This table contains 8 crystals of space group P4mm that contain platinum. Their maximum atomic spin moments were computed with PBEsol in SIESTA 5.4.2. The crystal structures had previously been relaxed with PBE. The mean atomic mass follows from the composition and is therefore not a calculated result.

```
crystal      max. spin moment of an atom (μB)  mean atomic mass (u)
Fe2Pd3Pt3                               3.372                   127
FeCoNi9Pt                               2.822                    70
MnFeNi9Pt                               3.254                    70
FeNi9PdPt                               2.829                    74
Al2CoPtRu2                              1.330                    85
FeCo3Ni3Pt                              2.779                    75
AlCoCuPt                                1.042                    86
Mn2Fe2Ni5Pt                             3.363                    71
```

The mean atomic mass shows no clear dependence on the maximum atomic spin moment among these crystals. Fe2Pd3Pt3 and Mn2Fe2Ni5Pt have nearly the same maximum atomic spin moment (3.372 μB and 3.363 μB), but clearly different values of mean atomic mass (127 u and 71 u). Among the crystals listed, Fe2Pd3Pt3 has the largest maximum atomic spin moment, at 3.372 μB, and AlCoCuPt the smallest, at 1.042 μB.